In this table you will find 10 crystals that contain aluminium. I computed their volume per atom and density with PET-OMat-S, running UPET. The mean atomic mass in the table is not a result of the calculations. It follows directly from the formula.

| crystal | structure | volume per atom (Å³) | mean atomic mass (u) | density (g/cm³) |
|---|---|---|---|---|
| InAlSb2 | F-43m | 33.3 | 96.3 | 4.81 |
| Al2Se3 | Cc | 25.9 | 58.2 | 3.73 |
| Al3AgP2Te2 | P-4m2 | 25.7 | 63.2 | 4.09 |
| Al5As2P3 | I-4m2 | 21.9 | 37.8 | 2.86 |
| TiNbAl4 | Amm2 | 16.3 | 41.5 | 4.21 |
| Ti2Al3Ru | I-4m2 | 15.7 | 46.3 | 4.90 |
| AlAu2PbO4 | P-6m2 | 14.2 | 86.5 | 10.12 |
| Al2GaN3 | Cm | 11.0 | 27.6 | 4.17 |
| Al2CO | P-6m2 | 10.7 | 20.5 | 3.19 |
| NbAlSi2O8 | I-4m2 | 10.0 | 25.3 | 4.19 |

Broadly, I see volume per atom and mean atomic mass rising and falling together here, in the sense that a larger volume per atom tends to come with a higher mean atomic mass. I would point to Al5As2P3 and AlAu2PbO4 as a case that goes against this. Although Al5As2P3 has the larger volume per atom (21.9 Å³, compared with 14.2 Å³), its mean atomic mass (37.8 u) is lower than that of AlAu2PbO4 (86.5 u). These calculations do not tell me whether all of these crystals can be made, and some of them exist only on paper.